Calculated band gap, mean nearest-neighbour distance and density of crystals that contain selenium

With LDA+SOC in the unnamed plane-wave code, the band gap, mean nearest-neighbour distance and density were calculated for 6 crystals that contain selenium, and the table collects the results.

| crystal | structure | band gap (eV) | mean nearest-neighbour distance (Å) | density (g/cm³) |
|---|---|---|---|---|
| HfSeS | P6_3mc | 0.0 | 2.57 | 7.35 |
| ZrSeS | P6_3mc | 0.0 | 2.59 | 5.07 |
| SnSeS | P6_3mc | 0.0 | 2.69 | 5.78 |
| WMoSe2S2 | P3m1 | 0.6 | 2.43 | 7.64 |
| WMoSe4 | P-6m2 | 0.7 | 2.51 | 8.47 |
| WSeS | P6_3mc | 0.7 | 2.43 | 8.94 |

As a tendency, crystals whose density is higher have a smaller mean nearest-neighbour distance. The tendency does not hold for SnSeS and ZrSeS: the density of SnSeS is higher (5.78 g/cm³ against 5.07 g/cm³), but its mean nearest-neighbour distance, 2.69 Å, is larger than that of ZrSeS, 2.59 Å.